## Table of maximum atomic spin moment and formation energy for crystals of space group Fmmm that contain silicon

Listed below are 7 crystals of space group Fmmm that contain silicon. Their maximum atomic spin moment and formation energy were calculated in VASP with PBE. Mean atomic mass follows from the formula, not from the calculations.

| crystal | mean atomic mass (u) | max. spin moment of an atom (μB) | formation energy (eV/atom) |
|---|---|---|---|
| Sc4Mn4Si7 | 39.74 | 1.5 | −0.65 |
| La3Co8Si4B2 | 60.13 | 0.0 | −0.56 |
| Sr2CoSi2Ge | 60.50 | 0.8 | −0.42 |
| La3Ni8Si6 | 62.05 | 0.0 | −0.68 |
| La2Ni5Si4 | 62.15 | 0.0 | −0.67 |
| Sr5Co4Rh10Si10 | 68.41 | 0.0 | −0.74 |
| VPt2Si2Ge | 94.98 | 2.2 | −0.20 |

VPt2Si2Ge has the highest formation energy (−0.20 eV/atom), and Sr5Co4Rh10Si10 has the lowest formation energy (−0.74 eV/atom). Mostly, a crystal with a larger maximum atomic spin moment also has a higher formation energy. Sc4Mn4Si7 and La3Co8Si4B2 go against this. Sc4Mn4Si7 has the larger maximum atomic spin moment (1.5 μB against 0.0 μB) but a lower formation energy (−0.65 eV/atom against −0.56 eV/atom).